# A survey of crystals of space group P6_3/mmc: computed volume per atom, density and formation energy

The table below collects the volume per atom, density and formation energy of 16 crystals of space group P6_3/mmc, all of which were calculated at the PBE level with Quantum ESPRESSO.

| crystal | volume per atom (Å³) | density (g/cm³) | formation energy (eV/atom) |
|---|---|---|---|
| InAg2 | 19.7 | 9.286 | −0.01 |
| MoB2 | 9.2 | 7.094 | −0.44 |
| BaZrS3 | 25.9 | 4.164 | −1.79 |
| YTiO3 | 12.9 | 4.746 | −3.20 |
| CaGa2P2 | 21.4 | 3.742 | −0.70 |
| Li3Bi | 21.1 | 4.515 | −0.54 |
| YMgAg | 23.3 | 5.247 | −0.23 |
| AlAuSe2 | 23.7 | 6.700 | −0.52 |
| MoP | 14.5 | 7.256 | −0.66 |
| SrMnO3 | 12.8 | 4.955 | −2.24 |
| AlWN2 | 9.5 | 10.419 | −0.50 |
| InFeO3 | 12.1 | 5.992 | −1.37 |
| CsTiBr3 | 33.2 | 4.201 | −1.50 |
| MoAs | 16.4 | 8.651 | −0.19 |
| LaCrGe3 | 19.3 | 7.043 | −0.45 |
| Ti3GeC2 | 12.4 | 5.371 | −0.90 |

Of the crystals in the table, InAg2 has the highest formation energy, at −0.01 eV/atom, while YTiO3 has the lowest, at −3.20 eV/atom. On the whole, the density and the formation energy rise together: where the density is higher, the formation energy is usually higher too. A counterexample is provided by MoP, whose density is higher than that of YMgAg (7.256 g/cm³ against 5.247 g/cm³) while its formation energy is lower (−0.66 eV/atom against −0.23 eV/atom). Averaged over the 3 crystals that contain oxygen, the formation energy is −2.27 eV/atom, while the other crystals average −0.65 eV/atom.